## Minimum optical phonon frequency and mean nearest-neighbour distance of crystals that contain ruthenium

The table below lists the minimum optical phonon frequency and mean nearest-neighbour distance of 12 crystals that contain ruthenium, calculated with PET-OMat-S in UPET.

```
crystal	structure	min. optical phonon at Γ (cm⁻¹)	mean nearest-neighbour distance (Å)
Ru2WMo	P4/mmm	110	2.7471
Na2CoRuO4	C2/m	143	2.1197
BaRu2Sb2S	P4/mmm	-208	2.6436
PtRuS4	Cmmm	-143	2.3479
PdRuSi4	R-3m	59	2.4504
IrRuWMo	Pmmm	99	2.7569
NiRuGe2	P2_1	104	2.4501
Ru6MoSi6	P6/mmm	-162	2.4275
NiRuSi2	P4/mmm	108	2.4797
Ru2W	P-3m1	-102	2.6222
FeRuBi2O6	C2/m	-242	2.0498
TaCo2Ru	P4/mmm	134	2.6361
```

Of all the crystals in the table, IrRuWMo has the largest mean nearest-neighbour distance (2.7569 Å) and FeRuBi2O6 has the smallest mean nearest-neighbour distance (2.0498 Å). Set against the minimum optical phonon frequency, the mean nearest-neighbour distance of these crystals shows no evident trend.

A negative value in this table stands for an imaginary phonon frequency. An imaginary frequency means that the structure is not stable in this form.